## Crystals of space group I4mm compared by mean nearest-neighbour distance and Fermi velocity

Using PBE as implemented in GPAW, we obtain the mean nearest-neighbour distance and Fermi velocity of 12 crystals of space group I4mm, shown in the table.

| crystal | mean nearest-neighbour distance (Å) | mean Fermi velocity (×10⁵ m/s) |
|---|---|---|
| TaNbMo | 2.7814 | 4.977 |
| NbWMo | 2.7591 | 7.782 |
| TiNbMo | 2.7378 | 3.102 |
| NbVMo | 2.6964 | 4.285 |
| AlRhRu | 2.5791 | 2.483 |
| CoCuPt | 2.5708 | 3.304 |
| TiNiCu | 2.5545 | 3.480 |
| CoNiPt | 2.5334 | 3.114 |
| AlCoRu | 2.5285 | 3.032 |
| CoCuRu | 2.5060 | 2.870 |
| VCoCu | 2.4753 | 1.227 |
| CuSnO2 | 2.0717 | 2.914 |

TaNbMo has the largest mean nearest-neighbour distance in the table (2.7814 Å), and CuSnO2 has the smallest mean nearest-neighbour distance (2.0717 Å). A larger mean nearest-neighbour distance largely goes together with a higher Fermi velocity, though not for every pair of crystals.

Compared with TiNiCu, TiNbMo has a larger mean nearest-neighbour distance (2.7378 Å against 2.5545 Å) but a lower Fermi velocity (3.102 ×10⁵ m/s against 3.480 ×10⁵ m/s), contrary to the trend. The Fermi velocity separates NbWMo (7.782 ×10⁵ m/s) clearly from TiNbMo (3.102 ×10⁵ m/s), even though their values of mean nearest-neighbour distance are nearly equal at 2.7591 Å and 2.7378 Å.